Maximum shift of a host atom, gap between filled and empty levels and outward shift of the neighbours, calculated for point defects in crystals that contain tellurium

This table holds calculated maximum shift of a host atom, gap between filled and empty levels and outward shift of the neighbours for 8 point defects in crystals that contain tellurium. The method was r2SCAN+D3(BJ), and the program was the unnamed code.

```
crystal     crystal structure                                                               defect  max. shift of a host atom (Å)  gap between filled and empty levels (eV)  mean outward shift of neighbours (Å)
ZnHg2Te3                   C2  Hg vacancy, −2% biaxial strain in the (100) plane, cell of 23 atoms                           0.56                                      0.00                                 -0.19
Mo4Te3S5                 P3m1                           Te vacancy (site 1 of 3), cell of 35 atoms                           0.04                                      0.00                                 -0.04
Bi3SbTe6                   Pm                    Sb-on-Te antisite (site 3 of 6), cell of 30 atoms                           0.18                                      0.00                                 -0.15
Bi2Sb4Te9                  Cm                           Te vacancy (site 1 of 9), cell of 29 atoms                           0.44                                      0.50                                 -0.15
BiSb3Te5Se                R3m                    Se-on-Te antisite (site 4 of 5), cell of 30 atoms                           0.07                                      0.49                                 -0.07
ThTe2I2                  C2/m                                         Th vacancy, cell of 29 atoms                           1.72                                      0.17                                 -0.20
MgZn4Te5                  R3m                           Zn vacancy (site 1 of 4), cell of 29 atoms                           0.18                                      0.00                                 -0.15
In2SnTe                 I-42d                                  Sn-on-Te antisite, cell of 32 atoms                           0.13                                      0.00                                 -0.08
```

At the ends of the outward shift of the neighbours range stand the Th vacancy in ThTe2I2, with -0.20 Å, and the Te vacancy in Mo4Te3S5, with -0.04 Å. Maximum shift of a host atom and outward shift of the neighbours tend to move in opposite directions in this table.